Crystals of space group P2_1/m: density, mean nearest-neighbour distance and lattice parameter b

We calculated the density, mean nearest-neighbour distance and lattice parameter b of 8 crystals of space group P2_1/m. The method was optB86b-vdW, and the program was VASP.

```json
[
  {"crystal": "TaVS5", "density (g/cm³)": 3.6, "mean nearest-neighbour distance (Å)": 2.1932, "b (Å)": 4.3866},
  {"crystal": "TaVO5", "density (g/cm³)": 5.7, "mean nearest-neighbour distance (Å)": 1.8069, "b (Å)": 3.7294},
  {"crystal": "CdBiClO2", "density (g/cm³)": 6.8, "mean nearest-neighbour distance (Å)": 2.2667, "b (Å)": 4.1998},
  {"crystal": "Ni2SiGe", "density (g/cm³)": 7.0, "mean nearest-neighbour distance (Å)": 2.3080, "b (Å)": 3.3962},
  {"crystal": "Co2SiGe", "density (g/cm³)": 7.3, "mean nearest-neighbour distance (Å)": 2.2951, "b (Å)": 3.0514},
  {"crystal": "ZrHfSi2", "density (g/cm³)": 7.8, "mean nearest-neighbour distance (Å)": 2.5941, "b (Å)": 3.7844},
  {"crystal": "Pd2SiGe", "density (g/cm³)": 8.3, "mean nearest-neighbour distance (Å)": 2.4689, "b (Å)": 3.5105},
  {"crystal": "Pt2SiGe", "density (g/cm³)": 12.7, "mean nearest-neighbour distance (Å)": 2.4573, "b (Å)": 3.6689}
]
```

The mean nearest-neighbour distance and the density tend to rise together. A larger mean nearest-neighbour distance usually comes with a higher density. Among the departures from this tendency is ZrHfSi2. Its mean nearest-neighbour distance of 2.5941 Å exceeds the 2.4573 Å of Pt2SiGe, whereas its density (7.8 g/cm³) is lower than the 12.7 g/cm³ found for Pt2SiGe. Of all crystals here, ZrHfSi2 has the largest mean nearest-neighbour distance. Its value is 2.5941 Å. The smallest mean nearest-neighbour distance belongs to TaVO5, with 1.8069 Å.